## Films that contain germanium: calculated ionisation energy, band gap and electron affinity

The table below lists the ionisation energy, band gap and electron affinity of 12 films that contain germanium, calculated with WC in SIESTA. The geometries had been optimized with PBE prior to the calculations reported here.

| crystal | crystal structure | film | ionisation energy (eV) | band gap (eV) | electron affinity (eV) |
|---|---|---|---|---|---|
| Ge2SnTe2S(010) | Cm | 4.2 Å | 4.833 | 1.0 | 3.812 |
| Si5Ge(11-20) | P3m1 | 5.9 Å, H-capped | 4.772 | 1.4 | 3.331 |
| SiGe(110) | zinc blende | 9.9 Å, H-capped | 4.497 | 1.1 | 3.393 |
| Ge2N2O(010) | Cmc2_1 | 5.8 Å | 6.376 | 1.4 | 4.981 |
| SiGe3Sn2(11-20) | P3m1 | 8.5 Å, H-capped | 4.487 | 0.8 | 3.643 |
| Si2GeC(11-20) | R3m | 3.5 Å | 4.754 | 0.6 | 4.152 |
| SiGeO4(100) | Cmmm | 15.3 Å | 7.960 | 2.3 | 5.633 |
| SiGe5(010) | Imm2 | 18.2 Å, H-capped | 4.248 | 0.5 | 3.757 |
| Ge3N4(0001) | P6_3/m | 7.8 Å | 5.853 | 0.5 | 5.311 |
| CaMgGe(110) | half-Heusler | 14.4 Å | 3.213 | 0.7 | 2.466 |
| ZnGeAsP(11-20) | R3m | 4.0 Å | 5.451 | 1.1 | 4.323 |
| SiGeSn2(110) | Imm2 | 12.4 Å, H-capped | 4.539 | 0.6 | 3.956 |

The electron affinity and the ionisation energy tend to rise together: where the electron affinity is larger, the ionisation energy is mostly higher too. The trend does not hold for SiGe5(010) and Si5Ge(11-20). Although the electron affinity of SiGe5(010) is larger, at 3.757 eV compared with 3.331 eV, its ionisation energy is lower: 4.248 eV against 4.772 eV. Among these crystals, SiGeO4(100) has the largest electron affinity, at 5.633 eV, and CaMgGe(110) the smallest, at 2.466 eV.